## Computed mean nearest-neighbour distance, density and band gap of crystals of space group Cc

The table lists the mean nearest-neighbour distance, density and band gap of 19 crystals of space group Cc, calculated with r2SCAN in VASP 6.6.1. It should be kept in mind that such calculations did not determine whether each of these crystals can be made, as some are purely hypothetical.

| crystal | mean nearest-neighbour distance (Å) | density (g/cm³) | band gap (eV) |
|---|---|---|---|
| AgHgSbS3 | 2.441 | 6.0 | 1.40 |
| SiO2 | 1.608 | 2.2 | 6.34 |
| SiGeSnSe6 | 2.345 | 4.5 | 1.56 |
| InCuSeS | 2.380 | 5.3 | 0.26 |
| AsNO | 1.742 | 3.9 | 3.09 |
| Al3Sb2As | 2.539 | 4.1 | 1.50 |
| Cu2GeS3 | 2.246 | 4.5 | 0.45 |
| Mg2TiGeO6 | 1.817 | 3.7 | 4.28 |
| SbNO | 1.937 | 4.2 | 1.72 |
| Al2Se3 | 2.359 | 3.8 | 2.52 |
| SrCaInPd2 | 2.898 | 6.2 | 0.00 |
| Mg2VInO6 | 1.897 | 4.3 | 2.42 |
| RuWN2 | 2.031 | 12.2 | 0.00 |
| TiSiN2O | 1.707 | 2.8 | 2.82 |
| AlGaS3 | 2.230 | 2.9 | 2.78 |
| SiGeSnO6 | 1.717 | 4.6 | 3.44 |
| InCdAgSe3 | 2.603 | 5.6 | 0.33 |
| AlGa2P3 | 2.360 | 3.5 | 1.89 |
| WSnO5 | 1.873 | 7.5 | 1.89 |

Crystals with a larger band gap mostly showed a lower density. One deviation concerned SiGeSnO6 and AlGa2P3. Although SiGeSnO6 had the larger band gap, with 3.44 eV against 1.89 eV, its density (4.6 g/cm³) was higher than that of AlGa2P3 (3.5 g/cm³). The calculations placed RuWN2 at the top of the range in density, with 12.2 g/cm³, and SiO2 at the bottom, with 2.2 g/cm³.